**Computed maximum zone-centre phonon frequency without LO shift and shear modulus: crystals of space group Amm2**

Listed below are 9 crystals of space group Amm2 together with their maximum zone-centre phonon frequency without LO shift and shear modulus. All values were calculated with MACE-MPA-0 using MACE.

```
crystal     max. phonon at Γ, no LO shift (cm⁻¹)  shear modulus (GPa)
CdAu2GeTe4                                151.85                 7.17
LaTaCoAu                                  172.85                22.05
Si5Pb3                                    403.34                 9.84
BaSrTa2O6                                 507.06                53.63
FeNiB                                     514.69               110.87
Hf4ZnCdO10                                654.32                49.01
Fe3CoNi2B6                                717.29               135.58
Sr2ScNbO6                                 764.06                58.81
CrFe2B3                                   774.05               178.01
```

Crystals with a higher shear modulus tend to have a higher maximum zone-centre phonon frequency without LO shift as well. An exception is found for LaTaCoAu and Si5Pb3: the shear modulus of LaTaCoAu is higher (22.05 GPa against 9.84 GPa), yet its maximum zone-centre phonon frequency without LO shift is lower (172.85 cm⁻¹ against 403.34 cm⁻¹). The 3 crystals that contain iron have a mean shear modulus of 141.49 GPa, the others one of 33.42 GPa.